This table contains 15 crystals of the CdI2 type. Their lattice parameter c, density of states near the Fermi level and volume per atom were computed with PBEsol in Quantum ESPRESSO 7.5. The column of mean atomic mass is taken from the formulae and does not depend on the calculations.

```
crystal,c (Å),mean atomic mass (u),DOS within 0.2 eV of the Fermi level (states/eV per atom),volume per atom (Å³)
NiPt2,6.465,150,1.5,13.7
MgAl2,7.149,26,0.4,18.1
Al2Ru,6.235,52,0.6,14.7
Ag2F,5.739,78,0.1,14.4
CuSn2,5.822,100,0.4,21.3
CuPt2,6.557,151,1.0,13.9
V2N,4.376,39,0.5,10.3
Al2Ni,6.049,38,0.4,13.5
Ta2Nb,7.485,152,1.3,18.1
Cu2Pt,6.268,107,0.3,12.8
Mo2N,5.099,69,0.7,11.9
Al2Si,6.671,27,0.4,15.3
Ta2N,4.818,125,0.4,13.2
Ag2H,4.889,72,0.1,12.1
W2N,5.308,127,0.7,12.0
```

Values of lattice parameter c extend from 4.376 Å, calculated for V2N, up to 7.485 Å, calculated for Ta2Nb. A general tendency is observed for the volume per atom and the lattice parameter c to rise together. An exception is formed by CuSn2 and CuPt2: CuSn2 has the larger volume per atom (21.3 Å³ against 13.9 Å³), yet its lattice parameter c is smaller (5.822 Å against 6.557 Å). Likewise, Ag2F is found to have a larger volume per atom than Cu2Pt, 14.4 Å³ as opposed to 12.8 Å³, while its lattice parameter c is nevertheless smaller, with 5.739 Å for Ag2F and 6.268 Å for Cu2Pt.